## Results: density of states near the Fermi level and mean nearest-neighbour distance for films with (110) faces

This table holds the density of states near the Fermi level and mean nearest-neighbour distance of 12 films with (110) faces, calculated with PBE in the unnamed plane-wave code.

```
crystal            crystal structure                    film  DOS within 0.2 eV of the Fermi level (states/eV per atom)  mean nearest-neighbour distance (Å)
PbBi(110)                     P4/mmm                   5.0 Å                                                       0.49                               3.2363
La2In4Te3Se3(110)                  –  9 Å, La at the surface                                                       0.33                               3.0398
YCu(110)                   CsCl type                  12.1 Å                                                       0.80                               2.9104
ScAg2(110)                    I4/mmm                  10.1 Å                                                       0.70                               2.8953
HfPdBi(110)                     I4mm                  14.3 Å                                                       0.73                               2.8372
Mo(110)                          bcc                   6.7 Å                                                       1.03                               2.6698
HfTiSi2(110)                  P2_1/m                  15.1 Å                                                       0.58                               2.5176
Co2Ni(110)                         –  8 Å, Ni at the surface                                                       1.25                               2.4153
Co(110)                          fcc                   8.7 Å                                                       1.15                               2.3915
Ni2Si(110)              antifluorite                   9.4 Å                                                       0.52                               2.2792
LaC2(110)                     I4/mmm                  16.8 Å                                                       0.36                               1.7442
MnFeB8(110)                     P2/m                   7.5 Å                                                       0.32                               1.7373
```

I get the highest density of states near the Fermi level for Co2Ni(110), at 1.25 states/eV per atom, and the lowest density of states near the Fermi level for MnFeB8(110), at 0.32 states/eV per atom. There is no clear tendency linking mean nearest-neighbour distance and density of states near the Fermi level among these entries.